Crystals of space group P-4m2 that contain germanium: lattice parameter a and density

We calculated lattice parameter a and density for 10 crystals of space group P-4m2 that contain germanium with LDA, using GPAW. The table gives the results.

| crystal | a (Å) | density (g/cm³) |
|---|---|---|
| HfSiGe2 | 3.90 | 6.2 |
| Si3Ge | 3.86 | 3.2 |
| ZnGeAs2 | 3.94 | 5.5 |
| GeSnPb2 | 4.55 | 7.5 |
| HfGeO4 | 3.40 | 8.6 |
| TaSiGe2 | 3.86 | 6.5 |
| ZrGeO4 | 3.40 | 6.2 |
| Si5Ge3 | 3.88 | 3.6 |
| SiGe2Sn | 4.08 | 5.0 |
| WSiGe2 | 3.79 | 6.9 |

There is no evident relation between the density and the lattice parameter a among the crystals listed.